## Comparison of mean nearest-neighbour distances across crystals that contain germanium

This table collects the mean nearest-neighbour distances of 9 crystals that contain germanium. The values come from rigid-ion Morse calculations carried out in LAMMPS. The mean atomic mass is not a computed result. It follows from the chemical formula.

<table>
<tr><th>crystal</th><th>mean nearest-neighbour distance (Å)</th><th>mean atomic mass (u)</th></tr>
<tr><td>Si3GeO8 (R3m)</td><td>1.614</td><td>23.7</td></tr>
<tr><td>Li4MgZnSiGeO8 (Pm)</td><td>1.780</td><td>21.6</td></tr>
<tr><td>ZrSiGe2O8 (Amm2)</td><td>1.867</td><td>32.7</td></tr>
<tr><td>ZrGe3O8 (P2/c)</td><td>1.869</td><td>36.4</td></tr>
<tr><td>SiGe3Sn4O16 (Immm)</td><td>1.893</td><td>40.7</td></tr>
<tr><td>Ti3GeO8 (P2)</td><td>1.893</td><td>28.7</td></tr>
<tr><td>ZnGeO3 (R32)</td><td>1.908</td><td>37.2</td></tr>
<tr><td>Ti3GeO8 (Cmmm)</td><td>1.926</td><td>28.7</td></tr>
<tr><td>Ba2GeO4 (Pnma)</td><td>1.977</td><td>58.8</td></tr>
</table>

Ba2GeO4 shows the largest mean nearest-neighbour distance of the set, 1.977 Å, and Si3GeO8 the smallest, 1.614 Å. The mean atomic mass and the mean nearest-neighbour distance broadly increase together across the table. The trend does not hold for ZrGe3O8 against Ti3GeO8 (Cmmm). Although ZrGe3O8 has a higher mean atomic mass, 36.4 u compared with 28.7 u, its mean nearest-neighbour distance of 1.869 Å is smaller than the 1.926 Å of Ti3GeO8 (Cmmm).